Below are 9 single layers with their minimum direct gap and ionisation energy, as calculated using GPAW with PBE0@PBE. Prior to the calculations, each structure was relaxed with r2SCAN+D3(BJ).

| crystal | minimum direct gap (eV) | ionisation energy (eV) |
|---|---|---|
| Ge2CO2 | 3.9 | 8.757 |
| GeSn3S8 | 2.8 | 7.575 |
| Zr2PtSnS8 | 2.5 | 7.298 |
| GaS | 4.5 | 7.096 |
| GaSe | 3.7 | 6.624 |
| Zr2Se3S | 2.2 | 6.567 |
| MgH2O2 | 5.6 | 6.278 |
| Ga5InTe6 | 3.1 | 6.026 |
| GaTe | 2.8 | 5.659 |

Sorting by minimum direct gap does not bring the ionisation energies into any recognisable pattern. At the top of the ionisation energy range sits Ge2CO2 with 8.757 eV. At the bottom is GaTe with 5.659 eV.